## Density, band gap and mean nearest-neighbour distance of crystals that contain strontium

Below, the density, band gap and mean nearest-neighbour distance of 10 crystals that contain strontium are shown. These values were obtained from PBEsol calculations in GPAW 26.7.0.

\begin{tabular}{lrrr}
\hline
crystal & density (g/cm³) & band gap (eV) & mean nearest-neighbour distance (Å) \\
\hline
CsSrCl3 (Cmcm) & 3.28 & 5.3 & 2.97 \\
SrMg2O3 (Immm) & 4.18 & 3.3 & 2.13 \\
SrMgTi2O6 (Fm-3m) & 4.40 & 1.9 & 2.09 \\
Sr2BrN (R-3m) & 4.68 & 1.9 & 2.76 \\
Sr3ZrTi2O9 (P4/mmm) & 5.21 & 1.8 & 2.12 \\
Sr2CuSO6 (I4/m) & 5.55 & 0.2 & 1.90 \\
SrIn3 (Cu3Au type) & 6.67 & 0.0 & 3.36 \\
BaSrHfTiO6 (Pmmm) & 6.88 & 2.4 & 2.16 \\
SrTiRu6Si4 (P6/mmm) & 7.56 & 0.0 & 2.51 \\
SrZrPt4 (F-43m) & 14.58 & 0.0 & 2.84 \\
\hline
\end{tabular}

On the whole, the band gap is smaller in crystals whose density is higher. The trend is not without exceptions. BaSrHfTiO6 is an exception. Its density is higher than that of Sr3ZrTi2O9 (6.88 g/cm³ against 5.21 g/cm³). Yet its band gap, 2.4 eV, is larger than that of Sr3ZrTi2O9, 1.8 eV.